**Computed density, density of states near the Fermi level and mean nearest-neighbour distance across crystals that contain niobium**

Calculations with GAM in VASP 6.6.1 provided the density, density of states near the Fermi level and mean nearest-neighbour distance of 8 crystals that contain niobium, which are summarized in the table below. The mean atomic mass listed in the table is not a calculated result. It follows directly from the chemical formula.

| crystal | structure | mean atomic mass (u) | density (g/cm³) | DOS within 0.2 eV of the Fermi level (states/eV per atom) | mean nearest-neighbour distance (Å) |
|---|---|---|---|---|---|
| NbPt2 | I4/mmm | 161 | 16.193 | 0.601 | 2.776 |
| NbPt | CsCl type | 144 | 13.916 | 1.598 | 2.816 |
| Nb2CuRu | Cmmm | 88 | 9.276 | 0.879 | 2.766 |
| Nb2MoCN2 | I4/mmm | 54 | 8.095 | 0.513 | 2.107 |
| ZrNb2CN2 | I4/mmm | 53 | 7.630 | 0.382 | 2.186 |
| Nb2VCN2 | I4/mmm | 46 | 7.191 | 0.538 | 2.077 |
| TiNb2CN2 | I4/mmm | 46 | 7.034 | 0.323 | 2.107 |
| NbAl3Ni2 | P4/mmm | 49 | 5.971 | 0.405 | 2.551 |

At the upper end of the mean nearest-neighbour distance column stands NbPt with 2.816 Å. At the lower end stands Nb2VCN2 with 2.077 Å. The mean nearest-neighbour distance and the mean atomic mass tend to rise together: a larger mean nearest-neighbour distance usually comes with a higher mean atomic mass. An exception is found in NbAl3Ni2 and Nb2MoCN2. The mean nearest-neighbour distance is 2.551 Å for NbAl3Ni2 and 2.107 Å for Nb2MoCN2, so NbAl3Ni2 has the larger mean nearest-neighbour distance, while its mean atomic mass, 49 u, is lower than that of Nb2MoCN2, 54 u.